## Crystals that contain cobalt: densities of states near the Fermi level

For 7 crystals that contain cobalt, the densities of states near the Fermi level were calculated with PBE using GPAW. The results are given below. The crystal structures had been relaxed beforehand with PBEsol. Unlike the other columns, the mean atomic mass follows directly from the formula.

```
crystal    structure  DOS within 0.2 eV of the Fermi level (states/eV per atom)  mean atomic mass (u)
CoPtB           Ima2                                                       0.88                  88.3
LaYCo2Si2       P4mm                                                       0.77                  67.0
Al2CoNi       Pmn2_1                                                       0.66                  42.9
CoSi2         P4/mmm                                                       0.55                  38.4
Al7Co          P-6m2                                                       0.43                  31.0
CoNiSiGe      Pmn2_1                                                       0.34                  54.6
CoNiSi4         R-3m                                                       0.18                  38.3
```

In most cases, a higher mean atomic mass goes with a higher density of states near the Fermi level. The tendency does not hold for CoNiSiGe and CoSi2. The mean atomic mass of CoNiSiGe is higher, 54.6 u against 38.4 u, but its density of states near the Fermi level, 0.34 states/eV per atom, is lower than that of CoSi2, 0.55 states/eV per atom. CoSi2 and CoNiSi4 have nearly the same mean atomic mass (38.4 u and 38.3 u), but their density of states near the Fermi level differs clearly: 0.55 states/eV per atom against 0.18 states/eV per atom.